Calculated maximum shift of a host atom, density of states near the Fermi level and outward shift of the neighbours for tantalum vacancies

The table lists maximum shift of a host atom, density of states near the Fermi level and outward shift of the neighbours for 9 tantalum vacancies, calculated at the PBE level with the unnamed plane-wave code.

```
crystal    crystal structure                                              defect  max. shift of a host atom (Å)  DOS within 0.4 eV of the Fermi level (states/eV per atom)  mean outward shift of neighbours (Å)
TaWN2                   Imm2                        Ta vacancy, cell of 31 atoms                          0.122                                                        0.3                                  0.06
Ta2NbVN4                  Cm          Ta vacancy (site 1 of 2), cell of 23 atoms                          0.142                                                        0.3                                  0.09
TiTaSi4                 F222                        Ta vacancy, cell of 35 atoms                          0.202                                                        0.3                                 -0.08
TaMoSe4                    –                 Ta vacancy, sheet, cell of 35 atoms                          0.465                                                        0.4                                 -0.26
TaSe2                      –                 Ta vacancy, sheet, cell of 35 atoms                          0.109                                                        0.4                                 -0.02
TaNbCN                  Pmm2  Ta vacancy (next to 4 C and 2 N), cell of 31 atoms                          0.179                                                        0.5                                  0.15
Ta2CN                   P3m1  Ta vacancy (next to 3 C and 1 N), cell of 35 atoms                          0.405                                                        0.5                                  0.12
Ti2TaVSi4               Pmm2                        Ta vacancy, cell of 31 atoms                          0.347                                                        0.6                                 -0.03
Ti3TaSi4                Pmmm                        Ta vacancy, cell of 31 atoms                          0.094                                                        0.6                                 -0.07
```

The table gives no sign of a systematic relation between outward shift of the neighbours and maximum shift of a host atom. The 4 crystals that contain nitrogen have a mean outward shift of the neighbours of 0.10 Å, the others one of -0.09 Å.